Calculated longitudinal speed of sound and volume per atom for crystals of three elements

We calculated the longitudinal speed of sound and volume per atom of 11 crystals of three elements with rVV10 in the unnamed code, and the table collects the results.

| crystal | longitudinal speed of sound (km/s) | volume per atom (Å³) |
|---|---|---|
| Ge7SnTe4 (Cm) | 3.4 | 30.21 |
| HfPdTe4 (P2/m) | 2.7 | 29.26 |
| Sb4TeSe5 (Cm) | 3.4 | 29.25 |
| Ga4BiSb3 (I4mm) | 2.6 | 27.36 |
| Y2InCu (P4/mmm) | 4.2 | 24.47 |
| Na2ReCl6 (R-3) | 2.8 | 24.22 |
| YInP2 (P4/mmm) | 5.1 | 23.00 |
| PdSeS (P2_1/c) | 3.5 | 21.29 |
| NiSbS3 (C2/m) | 4.2 | 20.23 |
| Zn5HgS6 (P1) | 4.5 | 19.47 |
| ZnWO4 (P2/c) | 5.3 | 11.40 |

The volume per atom and the longitudinal speed of sound tend to move in opposite directions: a larger volume per atom usually means a lower longitudinal speed of sound. The tendency does not hold for Ge7SnTe4 and Ga4BiSb3. Although Ge7SnTe4 has the larger volume per atom, 30.21 Å³ compared with 27.36 Å³, its longitudinal speed of sound of 3.4 km/s is higher than the 2.6 km/s of Ga4BiSb3. YInP2 and NiSbS3 form a further exception: YInP2 has the larger volume per atom (23.00 Å³ against 20.23 Å³), yet its longitudinal speed of sound of 5.1 km/s is higher than the 4.2 km/s of NiSbS3. Y2InCu and Na2ReCl6 have nearly the same volume per atom, 24.47 Å³ and 24.22 Å³, but clearly different longitudinal speeds of sound, 4.2 km/s and 2.8 km/s.